# Calculated mean nearest-neighbour distance, Young's modulus and Debye temperature of crystals of space group Pmm2

For each of 12 crystals of space group Pmm2, the table gives mean nearest-neighbour distance, Young's modulus and Debye temperature. Values are results of PET-MAD-S 1.6 calculations carried out with UPET.

```
crystal     mean nearest-neighbour distance (Å)  Young's modulus (GPa)  elastic Debye temperature (K)
TiWC2                                      2.18                  424.2                          620.5
TiNbN2                                     2.18                  503.0                          844.6
ZrHf2TiN4                                  2.22                  334.9                          536.2
Ga4As3P                                    2.41                  104.5                          341.4
TaRuP2                                     2.46                  241.1                          418.9
Zn4TeSe3                                   2.48                   72.8                          263.5
MgCdSeS                                    2.51                   48.1                          239.3
Ti3MoSi3Ge                                 2.56                  177.6                          480.2
TiWSi2                                     2.61                  185.4                          398.5
TiWGe2                                     2.66                  163.6                          332.1
VPtIrRe                                    2.68                  341.4                          370.1
MgCdHg2Te4                                 2.82                   30.1                          136.4
```

The highest Debye temperature in the table belongs to TiNbN2 (844.6 K), the lowest to MgCdHg2Te4 (136.4 K). In general, the Young's modulus is higher where the Debye temperature is higher. The relation is a tendency, not a rule. The tendency does not hold for Ti3MoSi3Ge compared with VPtIrRe. With a higher Debye temperature (480.2 K, against 370.1 K for VPtIrRe), Ti3MoSi3Ge has a lower Young's modulus, 177.6 GPa against 341.4 GPa. The mean Debye temperature is 535.4 K over the 6 crystals that contain titanium and 294.9 K over all other entries.